## Computed density of states near the Fermi level and outward shift of the neighbours of carbon vacancies in crystals that contain carbon

The table lists 8 carbon vacancies in crystals that contain carbon. For each, it gives the density of states near the Fermi level and outward shift of the neighbours. The values were calculated with r2SCAN in the unnamed code.

| crystal | crystal structure | defect | DOS within 0.4 eV of the Fermi level (states/eV per atom) | mean outward shift of neighbours (Å) |
|---|---|---|---|---|
| GeSn2C | P-4m2 | C vacancy, cell of 31 atoms | 0.237 | -0.100 |
| Zr2Ta5C7 | C2/m | C vacancy (site 2 of 4), cell of 27 atoms | 0.293 | 0.068 |
| Nb2GaC | P6_3/mmc | C vacancy, cell of 31 atoms | 0.443 | -0.012 |
| HfWCN | P3m1 | C vacancy, cell of 35 atoms | 0.377 | 0.029 |
| Si4GeSnC4 | Cm | C vacancy (site 1 of 4), cell of 29 atoms | 0.179 | -0.066 |
| W5Mo2C7 | Cm | C vacancy (site 6 of 7), cell of 41 atoms | 0.184 | 0.025 |
| Ti3MoSi2C6 | C2 | C vacancy (site 1 of 3), cell of 35 atoms | 0.449 | -0.076 |
| YbC6 | P6_3/mmc | C vacancy, cell of 55 atoms | 0.376 | 0.075 |

Knowing the density of states near the Fermi level did not help to predict the outward shift of the neighbours here. The two were not clearly related. The density of states near the Fermi level was highest for the C vacancy in Ti3MoSi2C6 (0.449 states/eV per atom) and lowest for the C vacancy in Si4GeSnC4 (0.179 states/eV per atom).